# The formation energy and mean nearest-neighbour distance of crystals that contain tin

With PBEsol in VASP 6.6.1, the formation energy and mean nearest-neighbour distance were calculated for 12 crystals that contain tin. The results are listed in the table. These results do not establish that all of the crystals can be made. Some exist only on paper.

\begin{tabular}{lrr}
\hline
crystal & formation energy (eV/atom) & mean nearest-neighbour distance (Å) \\
\hline
Mg4SiGe2SnN8 (P1) & -0.80 & 1.8913 \\
Zn2SnO4 (I-42d) & -1.48 & 1.9626 \\
SnO2 (C2/c) & -1.44 & 1.9725 \\
Zn2SnO4 (spinel) & -1.50 & 2.0178 \\
InCuSn2O6 (R3) & -1.45 & 2.0379 \\
Ba3Sn2O7 (I4/mmm) & -2.43 & 2.2264 \\
ZnSnPbS3 (I4mm) & -0.47 & 2.4584 \\
Si5Sn3 (I-42m) & 0.28 & 2.5875 \\
MgCo6Sn6 (P6/mmm) & -0.13 & 2.6150 \\
Ge3SnSe4 (Pmmm) & -0.27 & 2.7972 \\
AgSn4 (Ccce) & -0.02 & 2.8584 \\
CaLi2HfSn4 (P4/mmm) & -0.44 & 3.0716 \\
\hline
\end{tabular}

At the top of the range in mean nearest-neighbour distance stands CaLi2HfSn4, with 3.0716 Å. At the bottom stands Mg4SiGe2SnN8, with 1.8913 Å. A tendency is seen between formation energy and mean nearest-neighbour distance. Where the formation energy is higher, the mean nearest-neighbour distance is mostly larger too. Mg4SiGe2SnN8 is an exception. Its formation energy is higher than that of Ba3Sn2O7 (-0.80 eV/atom against -2.43 eV/atom). Yet its mean nearest-neighbour distance, 1.8913 Å, is smaller than that of Ba3Sn2O7, 2.2264 Å.